For 9 crystals of space group C2/m I calculated the band gaps with G0W0@PBE, using VASP, and collected the results below. The geometries used here were relaxed with r2SCAN first. No calculation is behind the mean atomic mass. It is read off the formula.

```
crystal    mean atomic mass (u)  band gap (eV)
Si3Sn                      50.7            0.6
HfTi3O8                    37.5            3.3
LiAsSe2                    60.0            0.7
HfTiGe2O8                  41.6            3.1
Li2ScSbS4                  38.6            2.1
Li2ScBiS4                  49.5            2.6
In2Si2O7                   36.2            5.0
C                          12.0            4.9
Li2ScAsS4                  32.7            2.3
```

The band gap runs from 0.6 eV for Si3Sn up to 5.0 eV for In2Si2O7. On the whole, mean atomic mass goes down as band gap goes up: where the band gap is larger, the mean atomic mass tends to be lower. Compare HfTi3O8 and Li2ScAsS4: HfTi3O8 has a band gap of 3.3 eV and Li2ScAsS4 one of 2.3 eV, so HfTi3O8 has the larger band gap. Its mean atomic mass is higher, though: 37.5 u for HfTi3O8, 32.7 u for Li2ScAsS4. A further exception: Li2ScBiS4 has a larger band gap than Li2ScSbS4 (2.6 eV and 2.1 eV), and still its mean atomic mass of 49.5 u is higher than the 38.6 u of Li2ScSbS4. Li2ScAsS4 2.3 eV, Li2ScSbS4 2.1 eV, Li2ScBiS4 2.6 eV: a step down the group each time, but no steady rise or fall in the band gap.